**Table of Debye temperature, maximum zone-centre phonon frequency without LO shift, Young's modulus and volume per atom for crystals of three elements**

We calculated the Debye temperature, maximum zone-centre phonon frequency without LO shift, Young's modulus and volume per atom of 10 crystals of three elements with PBEsol, using VASP, and collected the results in this table.

\begin{tabular}{lrrrr}
\hline
crystal & elastic Debye temperature (K) & max. phonon at Γ, no LO shift (cm⁻¹) & Young's modulus (GPa) & volume per atom (Å³) \\
\hline
Mg2TeSe (R3m) & 207.8 & 297 & 35.7 & 29.6 \\
SrAlSn (P-6m2) & 277.1 & 321 & 73.1 & 28.2 \\
Al3AsP2 (Cc) & 469.2 & 430 & 111.2 & 21.2 \\
NaScF4 (R-3m) & 463.4 & 480 & 86.8 & 12.1 \\
Sc3PbC (Pm-3m) & 447.5 & 503 & 196.8 & 18.3 \\
CdPtF6 (R-3) & 215.6 & 603 & 39.4 & 13.9 \\
HfTa2C3 (I4/mmm) & 584.3 & 658 & 543.1 & 11.3 \\
MgHfO3 (R32) & 481.4 & 700 & 201.7 & 11.3 \\
Sc2AlN3 (Cmc2\_1) & 642.0 & 711 & 186.9 & 12.1 \\
LiTi2N3 (Cmcm) & 669.1 & 790 & 187.6 & 11.0 \\
\hline
\end{tabular}

In most cases, the crystals with a higher Debye temperature also show a higher maximum zone-centre phonon frequency without LO shift. Al3AsP2 and CdPtF6 go against the trend. With 469.2 K against 215.6 K, Al3AsP2 has the higher Debye temperature, yet its maximum zone-centre phonon frequency without LO shift of 430 cm⁻¹ is lower than the 603 cm⁻¹ of CdPtF6.